For 9 crystals of space group R-3m, we calculated the degrees of spin polarisation near the Fermi level with r2SCAN, using the unnamed plane-wave code, and the results are collected in the table below. All structures had previously been relaxed with PBEsol, a different method from the one used for the properties. No calculation is needed for the mean atomic mass, which follows from the formula of each crystal.

```
crystal	mean atomic mass (u)	degree of spin polarisation (%)
Ni2Cu3	61.6	34
Fe2Ni5	57.9	72
CoRu	80.0	12
CoRh	80.9	24
TaCrN2	65.2	18
HfCr4C5	44.7	44
CoW	121.4	16
FeNi	57.3	67
NbCrN2	43.2	32
```

The degree of spin polarisation near the Fermi level ranges from 12 % for CoRu up to 72 % for Fe2Ni5. In general, the mean atomic mass is lower where the degree of spin polarisation near the Fermi level is higher, although the trend is not strict. An exception is Fe2Ni5: its degree of spin polarisation near the Fermi level is higher than that of NbCrN2 (72 % against 32 %), yet its mean atomic mass is higher (57.9 u against 43.2 u). The mean degree of spin polarisation near the Fermi level is 58 % among the 3 crystals that contain nickel and 24 % among the rest.